For 11 crystals that contain niobium, we calculated the formation energy, density and volume per atom with PBEsol in Quantum ESPRESSO, and the results are listed in the table. The mean atomic mass in the table is not a calculated result. It follows directly from the chemical formula.

| crystal | structure | mean atomic mass (u) | formation energy (eV/atom) | density (g/cm³) | volume per atom (Å³) |
|---|---|---|---|---|---|
| K3Nb3B2O12 | P-62m | 30.48 | −2.60 | 3.863 | 13.1 |
| Li2NbOsN6 | R-3 | 38.11 | 0.27 | 5.433 | 11.6 |
| TaNbO4 | Cmmm | 56.31 | −2.65 | 8.014 | 11.7 |
| TaNb3P4 | C2/m | 72.95 | −0.66 | 7.623 | 15.9 |
| ZrNbO4 | P-4m2 | 41.35 | −2.96 | 6.431 | 10.7 |
| BaCaNb2O6 | P4/mmm | 45.92 | −2.89 | 5.839 | 13.1 |
| YNbSeN2 | P-6m2 | 57.76 | −1.42 | 6.270 | 15.3 |
| Nb5S4 | I4/m | 65.86 | −1.03 | 6.516 | 16.8 |
| NbMoN2 | Pmm2 | 54.22 | −0.97 | 8.765 | 10.3 |
| Zr2NbB6 | R-3m | 37.80 | −0.99 | 6.460 | 9.7 |
| TaNbVN3 | P3m1 | 61.14 | −1.28 | 10.377 | 9.8 |

In this table there is no clear relation between formation energy and density.